The table below lists the net spin moments per atom of 17 crystals that contain chlorine, calculated with LDA in CP2K. The structures were not relaxed in these runs. They had been relaxed earlier with rev-vdW-DF2. The mean atomic mass was not a result of the calculations. It followed from the chemical formula.

| crystal | mean atomic mass (u) | net moment per atom (μB) |
|---|---|---|
| FeClO (P2/c) | 35.8 | 0.000 |
| Cu2NCl (P-6m2) | 44.1 | 0.000 |
| Mn2AsCl (P4mm) | 55.1 | 0.000 |
| CrPCl (P-6m2) | 39.5 | 0.000 |
| Mn2PCl (P3m1) | 44.1 | 0.042 |
| TiCl3 (R-3) | 38.6 | 0.250 |
| VInP2Cl2 (Pm) | 49.8 | 0.333 |
| CrGaS2Cl2 (Pmm2) | 42.8 | 0.500 |
| Cr3AlCl4O4 (Amm2) | 32.4 | 0.750 |
| CrCl3 (R-3) | 39.6 | 0.750 |
| MnInPCl (R3m) | 59.0 | 0.755 |
| MnCl3 (R-3) | 40.3 | 1.000 |
| CoCl2 (R-3m) | 43.3 | 1.000 |
| Fe2PCl (P4mm) | 44.5 | 1.171 |
| Fe2AsCl (P4mm) | 55.5 | 1.220 |
| FeCl2 (R-3m) | 42.2 | 1.333 |
| MnCl2 (R-3m) | 41.9 | 1.667 |

A pair with almost equal mean atomic mass but distinct net spin moment per atom was Mn2PCl and Fe2PCl: 44.1 u and 44.5 u, against 0.042 μB and 1.171 μB. No clear relation between the mean atomic mass and the net spin moment per atom was found in this table.